# Table of Poisson's ratio, longitudinal speed of sound, Young's modulus and Debye temperature for crystals of three elements

For 13 crystals of three elements we calculated the Poisson's ratio, longitudinal speed of sound, Young's modulus and Debye temperature with HSEsol in the unnamed plane-wave code, and the results are gathered in the table below.

```
crystal      structure  Poisson's ratio  longitudinal speed of sound (km/s)  Young's modulus (GPa)  elastic Debye temperature (K)
Cd3PbSe4         Pm-3m           0.3020                                3.81                     81                         234.74
CrMoP2           P-3m1           0.2076                                8.37                    427                         716.47
CuPd2Sn         P4/mmm           0.3492                                4.70                    151                         307.19
MgScCu2        Heusler           0.3024                                5.17                    101                         363.39
CrMoP2           P-6m2           0.2079                                8.39                    428                         717.30
Y3MgN            Pm-3m           0.2312                                5.72                    126                         394.19
WSiGe             I4mm           0.1637                                6.61                    464                         571.02
Ta6AlNi           Pm-3           0.3222                                4.67                    223                         313.40
Y3InO6              R3           0.3186                                6.60                    177                         474.00
SrNiBr6           R-3m           0.2681                                2.17                     17                         130.63
InAuSn    half-Heusler           0.3850                                3.23                     55                         163.97
Y3CdN            Pm-3m           0.1936                                5.59                    169                         404.40
SrNiF6            R-3m           0.3160                                4.66                     70                         353.20
```

Sorting the table by Debye temperature shows the longitudinal speed of sound mostly rising with it, so crystals with a higher Debye temperature usually have a higher longitudinal speed of sound. One exception to this is SrNiF6, which has a higher Debye temperature than CuPd2Sn (353.20 K against 307.19 K), yet its longitudinal speed of sound of 4.66 km/s is lower than the 4.70 km/s of CuPd2Sn.